# Calculation of band gap and volume per atom for crystals of space group Pnma

Below, 12 crystals of space group Pnma are listed together with their band gap and volume per atom, which were obtained from optB88-vdW calculations in CP2K 2026.2. The mean atomic mass in the table is not a result of the calculations but follows from the formula.

```json
[
  {"crystal": "CaH2", "mean atomic mass (u)": 14.0, "band gap (eV)": 3.2, "volume per atom (Å³)": 11.65},
  {"crystal": "SrH2", "mean atomic mass (u)": 29.9, "band gap (eV)": 3.3, "volume per atom (Å³)": 14.74},
  {"crystal": "MoO3", "mean atomic mass (u)": 36.0, "band gap (eV)": 1.8, "volume per atom (Å³)": 12.81},
  {"crystal": "GeO", "mean atomic mass (u)": 44.3, "band gap (eV)": 1.6, "volume per atom (Å³)": 16.76},
  {"crystal": "BaH2", "mean atomic mass (u)": 46.4, "band gap (eV)": 3.0, "volume per atom (Å³)": 18.49},
  {"crystal": "SrCaSi", "mean atomic mass (u)": 51.9, "band gap (eV)": 0.5, "volume per atom (Å³)": 29.85},
  {"crystal": "ZrSi", "mean atomic mass (u)": 59.7, "band gap (eV)": 0.0, "volume per atom (Å³)": 17.84},
  {"crystal": "PdSi", "mean atomic mass (u)": 67.3, "band gap (eV)": 0.0, "volume per atom (Å³)": 15.37},
  {"crystal": "PdGe", "mean atomic mass (u)": 89.5, "band gap (eV)": 0.0, "volume per atom (Å³)": 17.13},
  {"crystal": "HfSi", "mean atomic mass (u)": 103.3, "band gap (eV)": 0.0, "volume per atom (Å³)": 17.18},
  {"crystal": "CsI3", "mean atomic mass (u)": 128.4, "band gap (eV)": 1.5, "volume per atom (Å³)": 47.99},
  {"crystal": "IrGe", "mean atomic mass (u)": 132.4, "band gap (eV)": 0.0, "volume per atom (Å³)": 16.49}
]
```

The band gap does not change in one direction along the series CaH2 3.2 eV, SrH2 3.3 eV, BaH2 3.0 eV, in which a single element is replaced by the next one down its group. Crystals with a larger band gap tend to have a lower mean atomic mass. Against the trend, a larger band gap is found for CsI3 than for ZrSi (1.5 eV and 0.0 eV), whereas the mean atomic mass of CsI3 is higher: 128.4 u, compared with 59.7 u. Averaged over the 3 crystals that contain hydrogen, the band gap is 3.2 eV, while the remaining crystals average 0.6 eV.